**Surface energy, mean nearest-neighbour distance, band gap and electron affinity of films that contain gallium**

The table covers 10 films that contain gallium. Its columns give the surface energy, mean nearest-neighbour distance, band gap and electron affinity, as calculated with PBE in SIESTA.

| crystal | crystal structure | film | surface energy (J/m²) | mean nearest-neighbour distance (Å) | band gap (eV) | electron affinity (eV) |
|---|---|---|---|---|---|---|
| Ga2AsN(11-20) | P3m1 | 3.6 Å | 0.1 | 2.019 | 2.0 | 3.084 |
| Li2AlGaO4(010) | C2/m | 5.8 Å | 1.7 | 1.897 | 2.9 | 3.179 |
| GaInAsN(11-20) | P3m1 | 3.8 Å | 0.4 | 2.075 | 1.8 | 3.519 |
| Ga2BiSb(110) | I-42d | 8.9 Å | 0.4 | 2.729 | 0.4 | 3.778 |
| GaSb(110) | zinc blende | 8.8 Å | 0.5 | 2.697 | 0.6 | 3.825 |
| Ga2Te5(100) | I4/m | 7.9 Å | 0.2 | 2.694 | 1.2 | 3.961 |
| AlGa2Sb2As(100) | Imm2 | 8.6 Å | 0.5 | 2.597 | 0.6 | 3.986 |
| GaCuSe2(110) | I-42d | 10.1 Å | 0.4 | 2.430 | 1.0 | 4.122 |
| GaN(10-10) | wurtzite | 11.0 Å | 1.6 | 1.920 | 1.5 | 4.162 |
| AlGaO3(100) | C2/m | 11.8 Å | 0.6 | 1.829 | 2.9 | 4.274 |

The mean nearest-neighbour distance of Li2AlGaO4(010) and GaN(10-10) is nearly the same (1.897 Å and 1.920 Å). Their band gap values, 2.9 eV and 1.5 eV, are clearly apart. Most crystals with a larger mean nearest-neighbour distance show a smaller band gap. The tendency does not hold for Ga2AsN(11-20) and GaN(10-10). The mean nearest-neighbour distance of Ga2AsN(11-20) is larger: 2.019 Å against 1.920 Å. But its band gap is larger: 2.0 eV against 1.5 eV. The mean band gap is 0.5 eV for the 3 crystals that contain antimony. It is 1.9 eV for the rest.